**Crystals that contain sodium compared by mean nearest-neighbour distance, effective hole mass, band gap and formation energy**

This entry collects calculated values of the mean nearest-neighbour distance, effective hole mass, band gap and formation energy for 13 crystals that contain sodium. All calculations were carried out in GPAW 26.7.0 at the r2SCAN level.

| crystal | mean nearest-neighbour distance (Å) | hole mass (mₑ) | band gap (eV) | formation energy (eV/atom) |
|---|---|---|---|---|
| NaLiSiH6 (F-43m) | 1.72 | 0.62 | 2.13 | -0.1305 |
| RbNaH2 (P4/mmm) | 2.77 | 0.91 | 2.50 | -0.1631 |
| NaH (rock salt) | 2.40 | 1.54 | 4.40 | -0.2857 |
| NaCdSb (P4/nmm) | 3.03 | 0.17 | 0.47 | -0.4253 |
| NaAgSe (P4/nmm) | 2.82 | 0.38 | 0.73 | -0.6544 |
| NaAgSe (P4/mmm) | 2.83 | 0.37 | 0.40 | -0.6579 |
| NaLi2P (Heusler) | 2.70 | 0.40 | 1.94 | -0.6580 |
| NaTlS2 (R-3m) | 2.77 | 0.82 | 1.09 | -0.7206 |
| Na2Li2TeSe (R3m) | 2.83 | 0.67 | 2.70 | -1.1845 |
| NaTlO2 (R-3m) | 2.34 | 1.14 | 1.08 | -1.2251 |
| Na12Zn2SeS7 (P3m1) | 2.61 | 0.85 | 2.60 | -1.2532 |
| NaI (rock salt) | 3.23 | 0.83 | 4.45 | -1.6127 |
| NaMgF3 (Cmcm) | 2.05 | 2.23 | 7.87 | -3.4743 |

Among the crystals listed, NaMgF3 has the largest effective hole mass, at 2.23 mₑ, and NaCdSb the smallest, at 0.17 mₑ. In general, a larger effective hole mass goes together with a larger band gap in this set, although the relation is not strict. The tendency does not hold for NaTlO2 and Na2Li2TeSe. With an effective hole mass of 1.14 mₑ, NaTlO2 exceeds Na2Li2TeSe (0.67 mₑ) in this respect, but its band gap of 1.08 eV is smaller than that of Na2Li2TeSe, which is 2.70 eV.